This table covers 9 crystals that contain copper. Their Grüneisen parameter, minimum optical phonon frequency and volume per atom were obtained from calculations with PET-OMAD-S in UPET 0.3.1.

```
crystal             Grüneisen parameter at 300 K  min. optical phonon at Γ (cm⁻¹)  volume per atom (Å³)
Cu2HgSiSe4 (I-42m)                          0.77                            33.74                  22.0
Cu2As (P4/nmm)                              2.15                            71.52                  13.7
NbCu3Se4 (P-43m)                            0.62                            73.45                  21.8
Al3Cu (Cmmm)                                2.38                            83.51                  14.7
NbCu3S4 (P-43m)                             0.80                            87.32                  19.9
AlCuPt (Imm2)                               2.36                           122.52                  13.4
TiInCu2 (Heusler)                           2.09                           135.47                  14.6
TiCu (P4/nmm)                               1.60                           176.22                  13.8
NiCu2 (fluorite)                            0.84                           187.61                  13.1
```

A higher minimum optical phonon frequency tends to go with a smaller volume per atom, although not in every case. NbCu3S4 has a higher minimum optical phonon frequency than Cu2As (87.32 cm⁻¹ against 71.52 cm⁻¹), yet its volume per atom is larger, at 19.9 Å³ against 13.7 Å³. The tendency is also broken by TiCu and AlCuPt, since the higher minimum optical phonon frequency belongs to TiCu (176.22 cm⁻¹, against 122.52 cm⁻¹ for AlCuPt) while TiCu has the larger volume per atom (13.8 Å³, against 13.4 Å³).